Table of band gap, ionisation energy and electron affinity: films with (110) faces

This table covers 13 films with (110) faces. Their band gap, ionisation energy and electron affinity come from HSE06@PBE calculations run in GPAW. Structures come from a prior relaxation with r2SCAN.

<table>
<tr><th>crystal</th><th>crystal structure</th><th>film</th><th>band gap (eV)</th><th>ionisation energy (eV)</th><th>electron affinity (eV)</th></tr>
<tr><td>TaRhO4(110)</td><td>I4_1md</td><td>4.7 Å</td><td>2.710</td><td>8.28</td><td>5.57</td></tr>
<tr><td>AlSb(110)</td><td>zinc blende</td><td>13.2 Å</td><td>1.291</td><td>5.15</td><td>3.86</td></tr>
<tr><td>ZnSe(110)</td><td>zinc blende</td><td>11.9 Å</td><td>2.678</td><td>6.34</td><td>3.66</td></tr>
<tr><td>TaAlO4(110)</td><td>I4_1md</td><td>4.6 Å</td><td>5.748</td><td>9.23</td><td>3.48</td></tr>
<tr><td>YAsO4(110)</td><td>I4_1/amd</td><td>5.0 Å</td><td>5.500</td><td>8.88</td><td>3.38</td></tr>
<tr><td>Cs2Te3(110)</td><td>Cmc2_1</td><td>13.7 Å</td><td>1.457</td><td>4.43</td><td>2.97</td></tr>
<tr><td>Ba2MgSO6(110)</td><td>Fm-3m</td><td>5.5 Å</td><td>3.147</td><td>5.92</td><td>2.77</td></tr>
<tr><td>LuPO4(110)</td><td>I4_1/amd</td><td>4.8 Å</td><td>6.103</td><td>8.80</td><td>2.69</td></tr>
<tr><td>Ba2YNbO6(110)</td><td>Fm-3m</td><td>5.9 Å</td><td>3.683</td><td>6.16</td><td>2.47</td></tr>
<tr><td>ZrO2(110)</td><td>I4_1/amd</td><td>7.1 Å</td><td>5.193</td><td>7.11</td><td>1.91</td></tr>
<tr><td>Li2S(110)</td><td>antifluorite</td><td>10.1 Å</td><td>4.396</td><td>6.12</td><td>1.72</td></tr>
<tr><td>LiCl(110)</td><td>rock salt</td><td>14.3 Å</td><td>6.404</td><td>7.71</td><td>1.31</td></tr>
<tr><td>KCl(110)</td><td>rock salt</td><td>11.0 Å</td><td>5.593</td><td>6.78</td><td>1.19</td></tr>
</table>

The ionisation energy and the band gap mostly rise together across the table. TaRhO4(110) and Li2S(110) run against this tendency: TaRhO4(110) has the higher ionisation energy (8.28 eV against 6.12 eV), yet its band gap is smaller, 2.710 eV against 4.396 eV. Of all entries, TaAlO4(110) reaches the highest ionisation energy (9.23 eV) and Cs2Te3(110) the lowest (4.43 eV). Of the crystals listed, 7 contain oxygen. Their mean ionisation energy is 7.77 eV, while that of the others is 6.09 eV.